This page collects calculated values of change in volume per atom, distance to the site's neighbours and density of states near the Fermi level for 13 point defects in crystals that contain titanium. All calculations were carried out in GPAW with PBE.

| crystal | crystal structure | defect | change in volume (%) | mean distance to neighbours (Å) | DOS within 0.4 eV of the Fermi level (states/eV per atom) |
|---|---|---|---|---|---|
| Ti3NbAl2C2 | P3m1 | 25% Ge | 5.39 | 2.76 | 0.50 |
| NaTi2O3 | P-3m1 | 16.7% F | 3.84 | 2.40 | 0.62 |
| Ti2CoNiSi2 | Pmn2_1 | 25% Hf | 2.98 | 2.78 | 0.69 |
| HfTi3Si4 | Pm | 25% Ge | 2.02 | 2.66 | 0.40 |
| Ti3TaSi4 | Pmmm | 6.25% As | 1.25 | 2.87 | 0.60 |
| Ti | fcc | Hf-doped, cell of 27 atoms | 1.14 | 2.95 | 1.70 |
| TiSi | Pnma | 12.5% Ge | 1.04 | 2.62 | 0.43 |
| HfTiW4 | F-43m | 6.25% Nb | 0.42 | 2.69 | 0.52 |
| ZrTi2N3 | Immm | Hf-doped, cell of 30 atoms | -0.12 | 2.20 | 0.43 |
| TiTa2WSi4 | Pmm2 | Mo-doped, cell of 32 atoms | -0.41 | 2.78 | 0.49 |
| Ti3SeS2 | P-6m2 | 8.33% V | -0.80 | 2.51 | 0.42 |
| Ti2GeC | P6_3/mmc | V-doped, cell of 32 atoms | -0.84 | 2.07 | 0.45 |
| ZrTi2O | Cmmm | 25% W | -4.08 | 3.05 | 0.80 |

The density of states near the Fermi level is highest for Hf-doped Ti and lowest for HfTi3Si4 with 25% Ge, with values of 1.70 states/eV per atom and 0.40 states/eV per atom respectively. Taken as a whole, the entries with a higher density of states near the Fermi level also show a larger distance to the site's neighbours in most cases. The trend does not hold for NaTi2O3 with 16.7% F and Mo-doped TiTa2WSi4. Although the density of states near the Fermi level of NaTi2O3 with 16.7% F is higher (0.62 states/eV per atom compared with 0.49 states/eV per atom), its distance to the site's neighbours of 2.40 Å is smaller than the 2.78 Å of Mo-doped TiTa2WSi4. A further exception is V-doped Ti2GeC compared with HfTi3Si4 with 25% Ge: the density of states near the Fermi level of V-doped Ti2GeC is higher (0.45 states/eV per atom against 0.40 states/eV per atom), yet its distance to the site's neighbours is smaller (2.07 Å against 2.66 Å).